Ionisation energy and minimum direct gap of films that contain lead

The table below holds calculated values of ionisation energy and minimum direct gap for 12 films that contain lead. All of them come from LAK runs in VASP. The calculations start from structures already relaxed with r2SCAN.

```
crystal          crystal structure    film  ionisation energy (eV)  minimum direct gap (eV)
SnPbTeSe(100)               P4/nmm   6.6 Å                    4.24                    0.530
Pb2TeS(11-20)                 R-3m   8.9 Å                    4.80                    1.634
SnPbTe2(110)                P4/mmm  12.7 Å                    4.09                    0.735
PbS(001)                 rock salt  14.8 Å                    4.48                    1.379
Pb3Se2S(11-20)               P-3m1   8.5 Å                    4.75                    1.695
Pb3TeSe2(001)                 Immm  13.2 Å                    4.77                    1.357
HgPbS2(11-20)                  R3m   4.1 Å                    5.40                    2.439
PbF2(010)                     Pnma   7.7 Å                    6.86                    4.934
Cd2Pb3Se5(010)                C2/m  12.0 Å                    4.84                    1.569
PbSO3(010)                  P2_1/m   8.1 Å                    6.27                    2.924
PbHBrO(100)                   Pnma   3.6 Å                    6.26                    3.321
Sn4PbTe4Se(100)             I4/mmm   8.8 Å                    4.43                    0.671
```

Of all entries, PbF2(010) reaches the largest minimum direct gap (4.934 eV), while SnPbTeSe(100) stays at the smallest (0.530 eV). A larger minimum direct gap tends to go with a higher ionisation energy. Compare Pb3Se2S(11-20) with Cd2Pb3Se5(010): Pb3Se2S(11-20) has the larger minimum direct gap (1.695 eV versus 1.569 eV) but the lower ionisation energy (4.75 eV versus 4.84 eV).